Below, 16 crystals that contain barium are compared by their shear modulus and maximum zone-centre phonon frequency without LO shift, each calculated with MACE-MPA-0 as implemented in MACE 0.3.16.

| crystal | structure | shear modulus (GPa) | max. phonon at Γ, no LO shift (cm⁻¹) |
|---|---|---|---|
| BaBe3O4 | P-62c | 68 | 875 |
| BaHfAl2O6 | P4/mmm | 90 | 842 |
| Ba2SrZr3O9 | Pmm2 | 79 | 765 |
| Ba2TaAsO6 | Fm-3m | 61 | 719 |
| BaSc2SnO6 | R3 | 58 | 640 |
| Ba4TiRuO8 | Cmmm | 47 | 635 |
| Ba2La2CuO6 | I4/mmm | 43 | 610 |
| Ba3RhSbO7 | I4mm | 46 | 590 |
| BaPt3O6 | Cmmm | 50 | 584 |
| Ba2SrNb3O9 | P-3m1 | 72 | 575 |
| Ba2RuSnO6 | C2/m | 56 | 565 |
| BaSrNbO4 | I4mm | 31 | 502 |
| Ba2Si3 | Imm2 | 16 | 418 |
| Ba2SrSi6 | C2/m | 30 | 356 |
| BaF2 | fluorite | 23 | 242 |
| BaCd3Te4 | Pm-3m | 15 | 158 |

The shear modulus and the maximum zone-centre phonon frequency without LO shift tend to rise together, with a higher shear modulus generally accompanied by a higher maximum zone-centre phonon frequency without LO shift. Ba2SrNb3O9 does not fit this tendency: its shear modulus is higher than that of Ba4TiRuO8 (72 GPa against 47 GPa), yet its maximum zone-centre phonon frequency without LO shift is lower (575 cm⁻¹ against 635 cm⁻¹). A similar case is Ba2RuSnO6 compared with Ba2La2CuO6. Although the shear modulus of Ba2RuSnO6 is higher (56 GPa versus 43 GPa), its maximum zone-centre phonon frequency without LO shift is lower, at 565 cm⁻¹ compared with 610 cm⁻¹. Of all entries, BaHfAl2O6 shows the highest shear modulus, 90 GPa, and BaCd3Te4 the lowest, 15 GPa.